Crystals that contain carbon and their band gaps

For 6 crystals that contain carbon, the table gives the band gaps. These values come from calculations with PBE0, carried out in the unnamed plane-wave code. For the structures themselves we relied on a previous relaxation with PBEsol. The column for mean atomic mass is determined by the formula alone, not by the calculations.

```
crystal  structure  mean atomic mass (u)  band gap (eV)
SiC            R3m                 20.05          3.634
Si4GeC5      I-4m2                 24.50          2.942
TiSiC2        Ima2                 24.99          2.936
Si4SnC5      I-4m2                 29.11          2.641
Si4PbC5      I-4m2                 37.96          2.393
TiSiC2       P-4m2                 24.99          2.357
```

No crystal in the table exceeds SiC in band gap, which reaches 3.634 eV there, and none falls below TiSiC2 (P-4m2), at 2.357 eV. If we compare the mean atomic mass with the band gap, the one generally rises as the other falls, though not in every case. One exception is Si4SnC5 compared with TiSiC2 (P-4m2). Although the mean atomic mass of Si4SnC5 is higher, at 29.11 u against 24.99 u, its band gap of 2.641 eV is larger than the 2.357 eV of TiSiC2 (P-4m2). Consider the series Si4GeC5 2.942 eV, Si4SnC5 2.641 eV, Si4PbC5 2.393 eV. Only one element changes, moving down its group, and each step brings a smaller value of the band gap.